# The formation energy, volume per atom and density of crystals of space group Pm as calculated

I used CP2K 2026.2 with LDA to calculate the formation energy, volume per atom and density of 10 crystals of space group Pm. The table collects the results.

```
crystal	formation energy (eV/atom)	volume per atom (Å³)	density (g/cm³)
In3CuAg2Sn2	0.0523	21.029	8.50
In4Te2SeS	-0.4259	30.532	5.61
BiSbP2O8	-2.0677	13.012	5.54
Zn3CdTe4	-0.3947	28.807	5.90
Sb2As2Te3Se3	-0.0570	27.631	6.09
Si3GeSnC3	0.3337	13.499	4.79
ScAlGaInN4	-1.1192	12.574	5.16
GaInTeSe	-0.3934	28.748	5.65
Al3GaSb4	-0.1739	28.223	4.69
Zr2I3Br3	-1.5940	32.105	5.19
```

- I see no clear relation between the density and the formation energy in this table.
- No crystal here has a density above that of In3CuAg2Sn2 (8.50 g/cm³) or below that of Al3GaSb4 (4.69 g/cm³).
- The formation energy of BiSbP2O8 is -2.0677 eV/atom and that of GaInTeSe is -0.3934 eV/atom, although the density of the two hardly differs (5.54 g/cm³ and 5.65 g/cm³).

Whether all of these crystals can actually be made is not settled by calculations like these, and some exist only on paper.